### Crystals that contain germanium: estimated Vickers hardness, Poisson's ratio and Debye temperature

The numbers below are calculated, not measured: estimated Vickers hardness, Poisson's ratio and Debye temperature for 9 crystals that contain germanium, obtained with PET-OMAD-S in UPET. The mean atomic mass is listed for reference. It is fixed by the composition, not computed.

| crystal | structure | estimated Vickers hardness (GPa) | mean atomic mass (u) | Poisson's ratio | elastic Debye temperature (K) |
|---|---|---|---|---|---|
| Ge2SnN4 | R3m | 20 | 46 | 0.23 | 653.1 |
| Si3GeC2 | C222_1 | 17 | 30 | 0.20 | 757.8 |
| Si9Ge2Sn | Cm | 7 | 43 | 0.27 | 428.6 |
| SiGe7 | P-43m | 6 | 67 | 0.25 | 335.8 |
| Si5Ge6Sn | Pm | 6 | 58 | 0.27 | 352.5 |
| Ge11Sn | P3m1 | 5 | 76 | 0.25 | 292.3 |
| GeSn2C | P3m1 | 5 | 81 | 0.31 | 269.6 |
| GeSn | wurtzite | 4 | 96 | 0.28 | 226.8 |
| GeSn | P2_1 | 4 | 96 | 0.27 | 221.3 |

The Poisson's ratio ranges from 0.20 for Si3GeC2 up to 0.31 for GeSn2C. Looking down the columns, crystals with a higher Poisson's ratio usually show a lower Debye temperature. For Si9Ge2Sn and Ge11Sn, the Poisson's ratio is 0.27 and 0.25, and the Debye temperature is 428.6 K and 292.3 K. Here the crystal with the higher Poisson's ratio has the higher Debye temperature, against the tendency.